# Summary of density of states near the Fermi level, maximum shift of a host atom, defect formation energy and outward shift of the neighbours for point defects in crystals that contain antimony

Listed here are 9 point defects in crystals that contain antimony with their density of states near the Fermi level, maximum shift of a host atom, defect formation energy and outward shift of the neighbours, all calculated at the r2SCAN level using VASP.

| crystal | crystal structure | defect | DOS within 0.4 eV of the Fermi level (states/eV per atom) | max. shift of a host atom (Å) | defect formation energy (eV) | mean outward shift of neighbours (Å) |
|---|---|---|---|---|---|---|
| AlBSb2 | R3m | Sb vacancy (next to 3 Al and 1 B), cell of 27 atoms | 0.186 | 0.62 | 1.61 | -0.4 |
| Ga3In2Sb5 | R3m | Sb vacancy (site 1 of 5), cell of 29 atoms | 0.151 | 0.68 | 3.23 | -0.2 |
| AlGa2Sb2P | P3m1 | Sb vacancy (next to 3 Al and 1 Ga), cell of 23 atoms | 0.116 | 0.40 | 3.16 | -0.2 |
| Ru3Sb | Cu3Au type | Ru-on-Sb antisite, cell of 32 atoms | 1.317 | 0.09 | -2.19 | -0.1 |
| SrCd2Sb2 | P-3m1 | Cd-on-Sb antisite, cell of 30 atoms | 0.160 | 0.30 | 2.26 | 0.0 |
| SnSb | rock salt | Sb-on-Sn antisite, cell of 32 atoms | 0.427 | 0.01 | 0.07 | 0.0 |
| ThSbTe | P4/nmm | Th vacancy, cell of 23 atoms | 0.242 | 0.10 | 1.95 | 0.0 |
| NiCuSb2 | P-3m1 | Cu-on-Ni antisite, cell of 36 atoms | 0.372 | 0.06 | 0.77 | 0.0 |
| MnNiSb | half-Heusler | Sb vacancy, cell of 23 atoms | 0.356 | 0.06 | 4.09 | 0.1 |

In most cases a crystal with a higher defect formation energy has a lower density of states near the Fermi level. Compare the Sb vacancy in MnNiSb and the Cd-on-Sb antisite in SrCd2Sb2: 4.09 eV against 2.26 eV for the defect formation energy, but 0.356 states/eV per atom against 0.160 states/eV per atom for the density of states near the Fermi level, so the density of states near the Fermi level of the Sb vacancy in MnNiSb is higher despite its higher defect formation energy. Of these crystals, the Sb vacancy in MnNiSb has the highest defect formation energy, at 4.09 eV, whilst the Ru-on-Sb antisite in Ru3Sb has the lowest defect formation energy, at -2.19 eV. Each defect is neutral, and its energy assumes atoms are exchanged with the pure elements.